The maximum shift of a host atom and outward shift of the neighbours of ruthenium vacancies

For 11 ruthenium vacancies I calculated the maximum shift of a host atom and outward shift of the neighbours with r2SCAN, using VASP, and the following table sets out the results.

| crystal | crystal structure | defect | max. shift of a host atom (Å) | mean outward shift of neighbours (Å) |
|---|---|---|---|---|
| NbRuO4 | Cmmm | Ru vacancy, cell of 23 atoms | 0.297 | 0.20 |
| RuS2 | Pa-3 | Ru vacancy, cell of 23 atoms | 0.062 | 0.06 |
| Ru | fcc | Ru vacancy, cell of 26 atoms | 0.031 | 0.03 |
| Al4CuRu | R-3m | Ru vacancy, cell of 23 atoms | 0.035 | 0.03 |
| Al6Cu2Ru | P-3m1 | Ru vacancy, cell of 35 atoms | 0.053 | 0.01 |
| PtRu2 | R32 | Ru vacancy (next to 4 Pt and 8 Ru), cell of 23 atoms | 0.073 | −0.02 |
| TaRu3 | Cu3Au type | Ru vacancy, cell of 31 atoms | 0.033 | −0.02 |
| IrRu5 | R32 | Ru vacancy (next to 3 Ir and 9 Ru), cell of 23 atoms | 0.048 | −0.02 |
| V2RuMo | Heusler | Ru vacancy, cell of 31 atoms | 0.040 | −0.04 |
| RuP2 | Pnnm | Ru vacancy, cell of 23 atoms | 0.207 | −0.07 |
| RuB2 | Pmmn | Ru vacancy, cell of 23 atoms | 0.121 | −0.08 |

Knowing the maximum shift of a host atom of a crystal in this table tells us little about its outward shift of the neighbours. If we sort the table by maximum shift of a host atom, the Ru vacancy in Ru comes at one end with 0.031 Å and the Ru vacancy in NbRuO4 at the other with 0.297 Å.